Calculations with PBEsol in VASP gave the band gap and elastic constant C44 of 17 crystals of space group I-4m2, which are collected in this table. The mean atomic mass was obtained from the formula of each crystal, not from the calculations. Band gaps calculated with PBEsol are usually smaller than measured ones.

| crystal | band gap (eV) | C44 (GPa) | mean atomic mass (u) |
|---|---|---|---|
| Al2GaSbAs2 | 0.883 | 44.5 | 65.9 |
| In5As2P3 | 0.148 | 39.3 | 81.7 |
| Zn2HgSe2S | 0.371 | 32.0 | 86.9 |
| In2BAs2P | 0.000 | 45.7 | 70.2 |
| AlGa2As2N | 0.000 | 54.9 | 55.0 |
| YTaGe2O8 | 3.651 | 79.1 | 45.3 |
| Al2GaP2N | 0.351 | 72.6 | 33.3 |
| ScTaSi2O8 | 3.656 | 110.9 | 34.2 |
| Al5Sb3As2 | 0.715 | 40.6 | 65.0 |
| HfGeO4 | 3.029 | 44.8 | 52.5 |
| In2CuSbS2 | 0.000 | 24.8 | 79.8 |
| AlIn2SbAs2 | 0.000 | 33.3 | 88.0 |
| Mg3TeSe2 | 1.953 | 19.3 | 59.7 |
| AlB2PN2 | 0.837 | 199.4 | 17.9 |
| MgGaIn2 | 0.000 | 10.1 | 80.9 |
| TiSi2SnO8 | 2.793 | 89.3 | 29.2 |
| MgZn2Se2S | 1.828 | 28.7 | 57.5 |

Where the elastic constant C44 was higher, the mean atomic mass was usually lower. One counterexample was In5As2P3, whose elastic constant C44 of 39.3 GPa was higher than that of Mg3TeSe2, at 19.3 GPa. Its mean atomic mass, 81.7 u, was nevertheless higher than the 59.7 u found for Mg3TeSe2.